# Calculated layer spacing and energy above the bulk for sheets that contain selenium

All values of layer spacing and energy above the bulk in this table come from PET-MAD-S 1.6+D3(BJ) calculations performed with UPET 0.3.1 on 12 sheets that contain selenium.

```
crystal         form  layer spacing (Å)  energy above the bulk (J/m²)
Bi4Te2Se3S  2 layers             9.8692                          0.33
ScInSe3     3 layers             9.7017                          0.43
Al2TeSe     2 layers             8.4616                          0.25
MoTeSe      3 layers             6.8020                          0.46
WMoTe2Se2   2 layers             6.7963                          0.47
WSe2        5 layers             6.6140                          0.45
Ga2Se5      2 layers             6.2448                          0.32
W2MoSeS5    2 layers             6.2111                          0.50
ZrSn3Se8    2 layers             6.1836                          0.33
SnSeS       5 layers             6.0351                          0.32
Ge2SnSe3S3  3 layers             6.0133                          0.34
Sn2SeS3     3 layers             5.9981                          0.31
```

At the upper end of the range of energy above the bulk lies W2MoSeS5 with 0.50 J/m², and at the lower end Al2TeSe with 0.25 J/m². For these entries, knowing the energy above the bulk does not allow the layer spacing to be judged in any clear way. A mean energy above the bulk of 0.48 J/m² is found for the 3 entries that contain molybdenum, while the remaining entries give 0.34 J/m².